## Results for crystals that contain titanium: transverse speed of sound, volume per atom and shear modulus

The following table holds the transverse speed of sound, volume per atom and shear modulus of 10 crystals that contain titanium. All values come from calculations with r2SCAN in the unnamed plane-wave code.

\begin{tabular}{lrrr}
\hline
crystal & transverse speed of sound (km/s) & volume per atom (Å³) & shear modulus (GPa) \\
\hline
TiSiO4 (F-43m) & 3.8 & 20.46 & 27.7 \\
TiTaGe2 (R-3m) & 2.6 & 17.55 & 60.1 \\
Ti2NiS4 (C2/m) & 3.7 & 16.02 & 57.0 \\
TiNbRuMo (F-43m) & 3.2 & 15.57 & 94.0 \\
TiAlIr2 (P4/mmm) & 3.0 & 14.27 & 120.0 \\
ZrTiPb2O6 (Cm) & 2.3 & 13.81 & 40.0 \\
Ti2N (rutile) & 5.0 & 12.27 & 121.8 \\
TiO2 (I4\_1/amd) & 4.0 & 11.40 & 62.0 \\
TiInN2 (P4/mmm) & 4.0 & 11.22 & 114.2 \\
ZrTiVN3 (P3m1) & 5.1 & 10.05 & 168.3 \\
\hline
\end{tabular}

TiSiO4 has the largest volume per atom in the table (20.46 Å³), and ZrTiVN3 has the smallest volume per atom (10.05 Å³). Sorting by shear modulus, we find that the volume per atom mostly falls as the shear modulus rises. A case that does not fit is the comparison of TiAlIr2 (shear modulus 120.0 GPa, volume per atom 14.27 Å³) with TiO2 (shear modulus 62.0 GPa, volume per atom 11.40 Å³), where the higher shear modulus is accompanied by a larger volume per atom. For the 3 crystals that contain nitrogen, the mean volume per atom is 11.18 Å³, compared with 15.58 Å³ for the rest.